Results for crystals of space group P31m: lattice parameter a and elastic constant C12

For this part of the work we calculated the lattice parameter a and elastic constant C12 of 13 crystals of space group P31m, using PET-OMat-S as implemented in UPET 0.3.1, and the results are collected in the table below.

| crystal | a (Å) | C12 (GPa) |
|---|---|---|
| Al2In3BN6 | 5.63 | 116 |
| Ta2WMo3C3N3 | 5.10 | 243 |
| Ta2Nb3WC3N3 | 5.21 | 215 |
| Al2GaIn3N6 | 5.82 | 91 |
| MgCd5SeS5 | 7.29 | 43 |
| Al3GaB2N6 | 5.13 | 142 |
| GaIn5N6 | 6.10 | 90 |
| ScAl2In3N6 | 5.91 | 104 |
| Al2Ga3InN6 | 5.62 | 107 |
| AlGa5Sb6 | 7.60 | 29 |
| Mg5CdTe5Se | 7.91 | 30 |
| Ga3InSb2N6 | 5.71 | 66 |
| Nb5Mn5Si6 | 7.27 | 115 |

In most cases, the crystals whose elastic constant C12 is higher are those whose lattice parameter a is smaller. This tendency does not hold everywhere. Nb5Mn5Si6 has a higher elastic constant C12 than Ga3InSb2N6 (115 GPa against 66 GPa), yet its lattice parameter a of 7.27 Å is larger than the 5.71 Å of Ga3InSb2N6. On average, the elastic constant C12 is 130 GPa among the 9 crystals that contain nitrogen, compared with 54 GPa among the rest of the table.